Effective hole mass and effective electron mass of crystals that contain aluminium: calculated values

The effective hole mass and effective electron mass of 8 crystals that contain aluminium have been calculated with PBE+D3, using GPAW. The results are collected in the following table. Before the values were calculated, the structures were relaxed with PBEsol. The values of mean atomic mass were obtained from the formula, not from the calculations.

```
crystal            hole mass (mₑ)  mean atomic mass (u)  electron mass (mₑ)
Al3AsP2 (P3m1)              0.315                 36.30               0.328
AlGa3InAs5 (C2)             0.093                 72.56               0.038
Al2AsP (R3m)                0.284                 39.96               0.314
AlGaIn2As3P (Cm)            0.109                 72.76               0.047
AlGaIn2S6 (P-6m2)           0.892                 51.87               0.090
AlGaIn2O6 (P-6m2)           1.802                 42.23               0.238
AlGa2As2P (I-4m2)           0.181                 57.87               0.088
Al4Ga4AsP7 (P3m1)           0.286                 42.41               0.323
```

Where the effective hole mass is larger, the mean atomic mass is mostly lower. This tendency is not followed by AlGaIn2S6 and Al2AsP. Although AlGaIn2S6 has the larger effective hole mass (0.892 mₑ, compared with 0.284 mₑ for Al2AsP), its mean atomic mass of 51.87 u is higher than the 39.96 u of Al2AsP. Of all entries, AlGaIn2O6 has the largest effective hole mass, at 1.802 mₑ, while AlGa3InAs5 has the smallest, at 0.093 mₑ. It is not shown by calculations of this kind whether all of these crystals can be made, and some of them exist only on paper.